### The density of states near the Fermi level and mean nearest-neighbour distance of crystals of space group Amm2

The table below lists the density of states near the Fermi level and mean nearest-neighbour distance of 8 crystals of space group Amm2, all calculated with PBE in the unnamed code.

| crystal | DOS within 0.2 eV of the Fermi level (states/eV per atom) | mean nearest-neighbour distance (Å) |
|---|---|---|
| In4Ag3 | 0.37 | 2.9680 |
| Ga3Au | 0.40 | 2.7266 |
| TaWSi2Ge2 | 0.26 | 2.6880 |
| Hf3CoPd2Ge3 | 0.59 | 2.5652 |
| ZrHf3As3C | 0.38 | 2.4890 |
| ScNb2VB4 | 0.47 | 2.0997 |
| Mg2ZnCuO4 | 0.47 | 1.9565 |
| IrMoO5 | 0.28 | 1.8943 |

The mean nearest-neighbour distance does not follow the density of states near the Fermi level in any evident way here. The mean nearest-neighbour distance ranges from 1.8943 Å for IrMoO5 to 2.9680 Å for In4Ag3.